## A table of band gaps for crystals with the rock-salt structure

Here we look at 10 crystals with the rock-salt structure. Their band gaps, as listed below, are results of calculations with r2SCAN, performed in Quantum ESPRESSO. All structures had been relaxed beforehand, using PBEsol. Only the mean atomic mass is not a calculated quantity here, as it follows from the formula.

| crystal | band gap (eV) | mean atomic mass (u) |
|---|---|---|
| RbF | 6.36 | 52 |
| RbCl | 5.55 | 60 |
| RbBr | 4.85 | 83 |
| KI | 4.63 | 83 |
| RbI | 4.49 | 106 |
| CaS | 2.81 | 36 |
| ScC | 0.00 | 28 |
| LaP | 0.00 | 85 |
| NiSi | 0.00 | 43 |
| ZrS | 0.00 | 62 |

We find no clear connection between band gap and mean atomic mass among these crystals.